Calculations with LDA in Elk 10.4.9 give the band gaps for the 15 crystals that contain magnesium in the table below. The atomic positions and cell shapes come from an earlier relaxation with PBEsol. Unlike the other columns, the mean atomic mass needs no calculation of this kind, since the formula alone fixes it.

<table>
<tr><th>crystal</th><th>structure</th><th>band gap (eV)</th><th>mean atomic mass (u)</th></tr>
<tr><td>MgAlIr2</td><td>Heusler</td><td>0.00</td><td>109</td></tr>
<tr><td>MgCd2Te3</td><td>P3m1</td><td>0.90</td><td>105</td></tr>
<tr><td>ErMg</td><td>CsCl type</td><td>0.00</td><td>96</td></tr>
<tr><td>MgInAg2</td><td>Heusler</td><td>0.00</td><td>89</td></tr>
<tr><td>LiMgAuSn</td><td>F-43m</td><td>0.00</td><td>87</td></tr>
<tr><td>MgTe</td><td>wurtzite</td><td>2.28</td><td>76</td></tr>
<tr><td>LaMg2Ag</td><td>Heusler</td><td>0.00</td><td>74</td></tr>
<tr><td>MgAlAg2</td><td>Heusler</td><td>0.00</td><td>67</td></tr>
<tr><td>Mg2SeS</td><td>R-3m</td><td>1.82</td><td>40</td></tr>
<tr><td>Mg3SeS2</td><td>P-6m2</td><td>1.83</td><td>36</td></tr>
<tr><td>SrMgO2</td><td>P4/mmm</td><td>1.81</td><td>36</td></tr>
<tr><td>MgZnO2</td><td>P-6m2</td><td>1.22</td><td>30</td></tr>
<tr><td>MgS</td><td>rock salt</td><td>2.59</td><td>28</td></tr>
<tr><td>MgF2</td><td>fluorite</td><td>6.10</td><td>21</td></tr>
<tr><td>MgO</td><td>zinc blende</td><td>3.51</td><td>20</td></tr>
</table>

The mean atomic mass and the band gap tend to move in opposite directions: crystals with a higher mean atomic mass usually have a smaller band gap. One exception: MgTe has a higher mean atomic mass than MgZnO2 (76 u against 30 u), while its band gap is larger (2.28 eV against 1.22 eV). The 3 crystals that contain silver have a mean band gap of 0.00 eV, the others one of 1.84 eV.